**Elemental crystals: calculated density and density of states near the Fermi level**

The table lists the density and density of states near the Fermi level of 11 elemental crystals, as calculated at the mBEEF level with VASP 6.6.1.

| crystal | density (g/cm³) | DOS within 0.2 eV of the Fermi level (states/eV per atom) |
|---|---|---|
| W (Pm-3n) | 19.5 | 0.29 |
| Ta (Pm-3n) | 16.9 | 1.10 |
| Ta (hcp) | 16.9 | 1.19 |
| Bi (R-3m) | 10.0 | 0.09 |
| Co (hcp) | 9.4 | 0.81 |
| Nb (Pm-3n) | 8.6 | 1.40 |
| Nb (hcp) | 8.5 | 1.33 |
| Sn (bcc) | 7.6 | 0.54 |
| Sn (P-62m) | 7.5 | 0.55 |
| Sn (diamond) | 5.6 | 0.04 |
| Ti (hcp) | 4.7 | 0.94 |

The highest density in the table is found for W (19.5 g/cm³), and the lowest for Ti (4.7 g/cm³). Within this table, the density shows no recognisable trend with the density of states near the Fermi level. The mean density is 6.9 g/cm³ for the 3 crystals that contain tin and 11.8 g/cm³ for those that do not.